# Results for yttrium vacancies: defect formation energy, outward shift of the neighbours and maximum shift of a host atom

This table covers 9 yttrium vacancies. For each it gives defect formation energy, outward shift of the neighbours and maximum shift of a host atom, as calculated with PET-MAD-S 1.6 using UPET 0.3.1.

```
crystal    crystal structure                                               defect  defect formation energy (eV)  mean outward shift of neighbours (Å)  max. shift of a host atom (Å)
Y3Au4                    R-3                          Y vacancy, cell of 27 atoms                         0.629                                  -0.1                            1.2
YNbSi4                  Amm2                          Y vacancy, cell of 29 atoms                         3.808                                  -0.1                            0.2
YSi2                  P6/mmm                          Y vacancy, cell of 23 atoms                         3.156                                   0.0                            0.0
YSb                rock salt                          Y vacancy, cell of 31 atoms                         4.419                                   0.0                            0.0
LaY3Al8                P-4m2  Y vacancy (next to 12 Al and 4 Y), cell of 23 atoms                         2.464                                   0.0                            0.2
YGa2                  P6/mmm                          Y vacancy, cell of 23 atoms                         1.163                                   0.0                            0.0
Y3Sc2InP6               P3m1            Y vacancy (site 3 of 3), cell of 47 atoms                         6.249                                   0.0                            0.1
YSc2N3                 P-3m1                          Y vacancy, cell of 23 atoms                         8.214                                   0.1                            0.1
Y2Sc2InN5                 Cm            Y vacancy (site 2 of 2), cell of 29 atoms                         9.054                                   0.1                            0.2
```

- Of these crystals, the Y vacancy in Y2Sc2InN5 has the highest defect formation energy, at 9.054 eV. The Y vacancy in Y3Au4 has the lowest defect formation energy, at 0.629 eV.
- The outward shift of the neighbours and the defect formation energy tend to go together. A larger outward shift of the neighbours usually comes with a higher defect formation energy.
- Compare the Y vacancy in YGa2 and the Y vacancy in YNbSi4. The outward shift of the neighbours is larger for the Y vacancy in YGa2 (0.0 Å) than for the Y vacancy in YNbSi4 (-0.1 Å). The defect formation energy is lower for the Y vacancy in YGa2 (1.163 eV) than for the Y vacancy in YNbSi4 (3.808 eV).
- Of these crystals, 3 contain scandium. Their mean defect formation energy is 7.839 eV, against 2.607 eV for the others.

The defects are neutral. Their energies are for atoms exchanged with the pure elements.